Calculated band gaps for crystals that contain scandium

None of the numbers in this table were measured. They are the band gaps of 8 crystals that contain scandium, computed with PBE in CP2K. The atomic positions and cell shapes come from an earlier relaxation with PBEsol, a different method from the one used for the values themselves. Only the mean atomic mass does not come from the calculations, since it is determined by the formula.

| crystal | structure | mean atomic mass (u) | band gap (eV) |
|---|---|---|---|
| Sc2InC | P6_3/mmc | 54.2 | 0.0 |
| YScV2Si4S4 | I4mm | 39.7 | 0.0 |
| YScCu2 | Heusler | 65.2 | 0.0 |
| Sc2In2BN5 | R3m | 40.0 | 0.9 |
| Sc3In2N5 | C2/m | 43.5 | 1.4 |
| Sc2O3 | R-3c | 27.6 | 4.2 |
| LaScAlGaO6 | R3 | 37.7 | 4.7 |
| ScAlO3 | Pnma | 24.0 | 4.7 |

Of the crystals in the table, 3 contain oxygen. Their mean band gap is 4.5 eV, against 0.5 eV for the others. There is a general tendency in the table for a larger band gap to go along with a lower mean atomic mass. The tendency does not hold everywhere. Compared with YScV2Si4S4, Sc3In2N5 has a larger band gap (1.4 eV against 0.0 eV) but a higher mean atomic mass (43.5 u against 39.7 u).

It is well known that PBE tends to give band gaps below the measured values.